### Films with (10-11) faces and their work function, density of states near the Fermi level and surface energy

For 8 films with (10-11) faces, the work function, density of states near the Fermi level and surface energy were calculated with PBEsol, using Quantum ESPRESSO, and the results are collected in the following table.

| crystal | crystal structure | film | work function (eV) | DOS within 0.2 eV of the Fermi level (states/eV per atom) | surface energy (J/m²) |
|---|---|---|---|---|---|
| Ag4Te3(10-11) | R-3m | 7.2 Å | 5.1 | 0.46 | 0.264 |
| Li3In2(10-11) | R-3m | 11.7 Å | 3.4 | 0.32 | 0.776 |
| LaAu2(10-11) | P6/mmm | 5.4 Å | 3.4 | 0.63 | 0.865 |
| AlCu4(10-11) | R-3m | 9.0 Å | 4.4 | 0.35 | 1.439 |
| Zr(10-11) | hcp | 12.1 Å | 3.9 | 1.41 | 1.743 |
| Cu3Pt2(10-11) | R-3m | 9.2 Å | 5.1 | 0.69 | 2.087 |
| Mo2N(10-11) | R-3m | 4.9 Å | 4.3 | 0.67 | 2.438 |
| Rh(10-11) | hcp | 10.3 Å | 5.2 | 1.71 | 2.536 |

- On the whole, the crystals with the higher density of states near the Fermi level are also those with the higher surface energy.
- Compare Zr(10-11) with Mo2N(10-11). The density of states near the Fermi level is higher for Zr(10-11) (1.41 states/eV per atom, against 0.67 states/eV per atom), while the surface energy of Zr(10-11) is lower (1.743 J/m², against 2.438 J/m²).
- The surface energy ranges from 0.264 J/m² for Ag4Te3(10-11) to 2.536 J/m² for Rh(10-11).